Below, the table shows the mean nearest-neighbour distance and minimum direct gap of 6 crystals that contain strontium, as we calculate them with PBEsol+D3(BJ) in VASP. We obtain the mean atomic mass from the formula, not from the calculations.

| crystal | structure | mean atomic mass (u) | mean nearest-neighbour distance (Å) | minimum direct gap (eV) |
|---|---|---|---|---|
| SrSnO3 | cubic perovskite | 50.87 | 2.1897 | 2.400 |
| SrSnO3 | Pnma | 50.87 | 2.1425 | 2.224 |
| SrSnO3 | Imma | 50.87 | 2.1349 | 2.102 |
| SrSnO3 | I4/mcm | 50.87 | 2.1505 | 2.042 |
| SrAlSiH | P3m1 | 35.92 | 2.1033 | 1.306 |
| Sr3SbAs | Pm-3m | 91.91 | 3.0776 | 0.209 |

Sr3SbAs has the largest mean nearest-neighbour distance in the table (3.0776 Å), and SrAlSiH has the smallest mean nearest-neighbour distance (2.1033 Å). The mean atomic mass and the mean nearest-neighbour distance mostly rise together: a higher mean atomic mass usually comes with a larger mean nearest-neighbour distance.